This table covers 10 crystals that contain tantalum. Their densities of states near the Fermi level were calculated with LDA (VWN) using FLEUR. The crystal structures had been relaxed with r2SCAN+D3(BJ) before these calculations. Mean atomic masses in the table come directly from the formulas, not from the calculations.

```
crystal,structure,DOS within 0.2 eV of the Fermi level (states/eV per atom),mean atomic mass (u)
TiTaSnS6,P3m1,0.288,60.0
TaWSeS3,P3m1,0.430,90.0
TaMoSeS3,P3m1,0.435,75.3
TaS2,CdI2 type,0.528,81.7
TaPtS4,P2/m,0.532,84.0
TaMoTe2Se2,P3m1,0.533,115.0
TaBiP2Cl2,P-6m2,0.555,87.1
ScTaP2Cl2,P-6m2,0.596,59.8
TaSe2,P6_3/mmc,0.838,113.0
TaNbSeS3,P3m1,0.862,74.8
```

The mean atomic mass gives little guide to the density of states near the Fermi level here.